Table of band gaps, crystals of three elements

Calculated band gaps for 6 crystals of three elements follow. Method: PBE, program: CP2K. Structures were relaxed beforehand with PBE+D3(BJ). Unlike the other columns, mean atomic mass is fixed by the formula.

| crystal | band gap (eV) | mean atomic mass (u) |
|---|---|---|
| ReTeSe (P-3m1) | 0.00 | 130.9 |
| PtSn2Te6 (P-3m1) | 0.00 | 133.1 |
| Hf2TeSe3 (P3m1) | 0.00 | 120.2 |
| HfPt2Se6 (C2/m) | 0.22 | 115.8 |
| ZrHf4Se10 (P-3m1) | 0.24 | 106.3 |
| MoTeSe (P-3m1) | 0.32 | 100.8 |

The table shows band gap falling as mean atomic mass rises. Crystals with a higher mean atomic mass mostly have a smaller band gap.